The table lists the calculated density, elastic constant C11 and Poisson's ratio of 9 crystals that contain zirconium, obtained at the MACE-MPA-0 level with MACE.

```
crystal     structure  density (g/cm³)  C11 (GPa)  Poisson's ratio
ZrHfPb2O6      P4/mmm              8.9      267.6           0.2926
Zr7Pb2O16         R-3              6.5      269.9           0.3270
ZrCoGe2        P4/nmm              7.6      219.6           0.2527
ZrPb2O6         P-3m1              8.8      184.7           0.2687
Ba2ZrPbO6       Fm-3m              7.0      230.0           0.2806
ZrTi5O6         P-62m              5.6      245.0           0.3411
ZrHfSiSnO8      I-4m2              6.1      311.7           0.3608
ZrNiRuSi2       I-4m2              6.9      273.4           0.3141
Zr2SiSnO8       I-4m2              5.0      310.3           0.3525
```

No crystal in the table exceeded the Poisson's ratio of ZrHfSiSnO8, which came to 0.3608, and none fell below the 0.2527 of ZrCoGe2. Crystals with a higher elastic constant C11 mostly had a higher Poisson's ratio as well. Not every pair followed this tendency. ZrNiRuSi2 had the higher elastic constant C11 (273.4 GPa against 245.0 GPa for ZrTi5O6), yet its Poisson's ratio was lower: 0.3141 against 0.3411.